### Table of surface energy, mean nearest-neighbour distance and ionisation energy for films with (010) faces

The following table gives the surface energy, mean nearest-neighbour distance and ionisation energy of 9 films with (010) faces. The values are results of PBE calculations carried out in GPAW.

```
crystal	crystal structure	film	surface energy (J/m²)	mean nearest-neighbour distance (Å)	ionisation energy (eV)
ZrHfO4(010)	P2_1/m	7.2 Å	0.905	2.02	6.0
ZnSnAsP(010)	Cc	4.1 Å	0.486	2.42	5.2
ZrHfSe4(010)	P2_1/m	7.9 Å	0.617	2.57	5.2
Ga2Se3(010)	Cc	18.0 Å	0.305	2.41	5.4
Si3GeC4(010)	Cm	4.3 Å	1.376	1.72	4.7
MgSn2O3(010)	P2_1/m	8.0 Å	0.480	2.07	4.7
GeSnO4(010)	Cmmm	13.3 Å	0.934	1.96	7.4
In3SbAsP(010)	Cm	8.9 Å	0.421	2.63	4.9
BaCl2(010)	Pnma	9.4 Å	0.221	3.07	6.9
```

Sorting the table by surface energy shows the mean nearest-neighbour distance decreasing for the most part. A departure from this is found for ZrHfSe4(010) and Ga2Se3(010). Although the surface energy of ZrHfSe4(010) is higher (0.617 J/m² versus 0.305 J/m²), its mean nearest-neighbour distance is larger (2.57 Å versus 2.41 Å). No crystal in the table exceeds Si3GeC4(010) in surface energy (1.376 J/m²), and none falls below BaCl2(010) (0.221 J/m²).